# Computed distance to the site's neighbours, change in volume per atom and maximum gap near the Fermi level across point defects in crystals that contain oxygen

For 16 point defects in crystals that contain oxygen, the distance to the site's neighbours, change in volume per atom and maximum gap near the Fermi level shown below come from calculations with PBE, run in VASP 6.6.1.

| crystal | crystal structure | defect | mean distance to neighbours (Å) | change in volume (%) | max. gap near the Fermi level (eV) |
|---|---|---|---|---|---|
| MgZnCd2O4 | P3m1 | Al-doped, cell of 32 atoms | 1.814 | -2.79 | 0.25 |
| SiO2 | C2/c | Ga-doped, cell of 36 atoms | 1.826 | 3.28 | 5.14 |
| Si3GeO8 | Cmmm | 12.5% N | 1.844 | 1.58 | 2.00 |
| ZrO2 | P4_2/nmc | Ti-doped, cell of 24 atoms | 1.887 | -2.41 | 3.47 |
| Ga2O3 | C2/m | 25% Ge | 1.918 | 4.25 | 0.90 |
| Mg5ZnO6 | P31m | 20% Ga | 1.942 | 2.99 | 2.23 |
| ZnO | wurtzite | 12.5% Mg | 1.986 | -0.27 | 1.00 |
| ZrHf3O8 | P-4m2 | 16.7% Ta | 1.998 | -0.25 | 3.79 |
| ZnSiO3 | R32 | 12.5% Ga | 2.014 | 1.70 | 2.82 |
| NbO2 | I4_1/a | Ta-doped, cell of 24 atoms | 2.042 | 0.06 | 1.52 |
| BaTiO3 | Amm2 | 25% Ga | 2.057 | -1.55 | 2.50 |
| Ba2ZrSnO6 | P4/mmm | In-doped, cell of 40 atoms | 2.177 | 0.80 | 2.09 |
| HfGeO4 | I4_1/a | Nb-doped, cell of 24 atoms | 2.184 | -0.72 | 2.76 |
| Mg2Zn3O5 | C2/m | Cl-doped, cell of 30 atoms | 2.442 | 6.58 | 1.44 |
| LuY3O6 | R3 | La-doped, cell of 30 atoms | 2.446 | 1.38 | 4.31 |
| La2O3 | P-3m1 | Gd-doped, cell of 30 atoms | 2.472 | -1.09 | 3.38 |

Ga-doped SiO2 tops the list for maximum gap near the Fermi level with 5.14 eV, while Al-doped MgZnCd2O4 comes last with 0.25 eV. Knowing the maximum gap near the Fermi level of a crystal here says little about its distance to the site's neighbours. On average, the maximum gap near the Fermi level comes to 1.31 eV for the 3 crystals that contain magnesium, and to 2.74 eV for the rest.